**Computed values of band gap, effective electron mass and density for crystals of three elements**

VASP calculations at the PBE level were carried out for 14 crystals of three elements, and the resulting band gap, effective electron mass and density are tabulated below.

| crystal | structure | band gap (eV) | electron mass (mₑ) | density (g/cm³) |
|---|---|---|---|---|
| InHO2 | Pmn2_1 | 1.745 | 0.23 | 5.898 |
| SrCaH4 | Pmn2_1 | 2.954 | 0.89 | 2.714 |
| ZrHf3O8 | P-42m | 4.418 | 0.91 | 9.238 |
| K4CdP2 | R-3m | 0.824 | 0.27 | 2.127 |
| Mg2PBr | R-3m | 1.081 | 0.31 | 3.029 |
| Al8As7P | Pm | 1.403 | 0.32 | 3.452 |
| TlBiF4 | P-42_1m | 3.729 | 0.88 | 5.989 |
| LuIn3O6 | R3 | 1.787 | 0.23 | 7.632 |
| ZnSiCl6 | R-3 | 2.214 | 0.53 | 2.950 |
| Na2SO | P31m | 1.057 | 0.49 | 2.170 |
| ZnSiN2 | Pna2_1 | 3.202 | 0.33 | 4.772 |
| LaGaO3 | Pnma | 3.301 | 0.50 | 6.949 |
| Na4TeO5 | P-1 | 1.960 | 0.43 | 3.881 |
| Al4GaN5 | C2/m | 3.253 | 0.40 | 4.731 |

The effective electron mass is mostly larger where the band gap is larger. This tendency is not followed by LuIn3O6 and Na2SO. Although LuIn3O6 has the larger band gap (1.787 eV against 1.057 eV), its effective electron mass is smaller (0.23 mₑ against 0.49 mₑ).